### Computed minimum optical phonon frequency and shear modulus of crystals of space group Cmc2_1

Below are the minimum optical phonon frequency and shear modulus of 7 crystals of space group Cmc2_1. All values come from PET-OMAD-S calculations run in UPET.

| crystal | min. optical phonon at Γ (cm⁻¹) | shear modulus (GPa) |
|---|---|---|
| Si2N2O | 180 | 97.02 |
| Si2P2O | 103 | 36.32 |
| Mg2CdSeS2 | 47 | 15.79 |
| MoAsP | 137 | 96.28 |
| Si2As2O | 73 | 33.53 |
| CuAu2Sn3 | 29 | 24.48 |
| HfSi2C3 | 121 | 88.95 |

There is a positive tendency: where the shear modulus is higher, the minimum optical phonon frequency is usually higher. Compare CuAu2Sn3 and Mg2CdSeS2: the shear modulus is 24.48 GPa for CuAu2Sn3 and 15.79 GPa for Mg2CdSeS2, so CuAu2Sn3 has the higher shear modulus. Its minimum optical phonon frequency is nevertheless lower, at 29 cm⁻¹ against 47 cm⁻¹.

The largest and smallest values of shear modulus are found for Si2N2O (97.02 GPa) and Mg2CdSeS2 (15.79 GPa) respectively. The shear modulus decreases monotonically along the group series Si2N2O 97.02 GPa, Si2P2O 36.32 GPa, Si2As2O 33.53 GPa.